### Poisson's ratio, elastic constant C44 and lattice parameter a for a set of crystals of the Cu3Au type that contain iridium

Here are calculated values for 8 crystals of the Cu3Au type that contain iridium, covering Poisson's ratio, elastic constant C44 and lattice parameter a, obtained with MACE-MPA-0 using MACE.

```json
[
  {"crystal": "TaIr3", "Poisson's ratio": 0.2617, "C44 (GPa)": 251.8, "a (Å)": 3.925},
  {"crystal": "NbIr3", "Poisson's ratio": 0.2714, "C44 (GPa)": 223.5, "a (Å)": 3.932},
  {"crystal": "ZrIr3", "Poisson's ratio": 0.2497, "C44 (GPa)": 210.3, "a (Å)": 3.990},
  {"crystal": "PtIr3", "Poisson's ratio": 0.3012, "C44 (GPa)": 196.8, "a (Å)": 3.878},
  {"crystal": "HfIr3", "Poisson's ratio": 0.2629, "C44 (GPa)": 196.5, "a (Å)": 3.972},
  {"crystal": "Ir3Si", "Poisson's ratio": 0.3358, "C44 (GPa)": 147.7, "a (Å)": 3.827},
  {"crystal": "GaIr3", "Poisson's ratio": 0.3366, "C44 (GPa)": 141.8, "a (Å)": 3.882},
  {"crystal": "InIr3", "Poisson's ratio": 0.3245, "C44 (GPa)": 130.6, "a (Å)": 3.983}
]
```

The Poisson's ratio is highest for GaIr3, at 0.3366, and lowest for ZrIr3, at 0.2497. On the whole, a higher elastic constant C44 goes along with a lower Poisson's ratio in this set. One pair that goes against the trend is TaIr3 and ZrIr3. The elastic constant C44 is 251.8 GPa for TaIr3 and 210.3 GPa for ZrIr3, while the Poisson's ratio is 0.2617 and 0.2497, so the Poisson's ratio of TaIr3 is higher despite its higher elastic constant C44.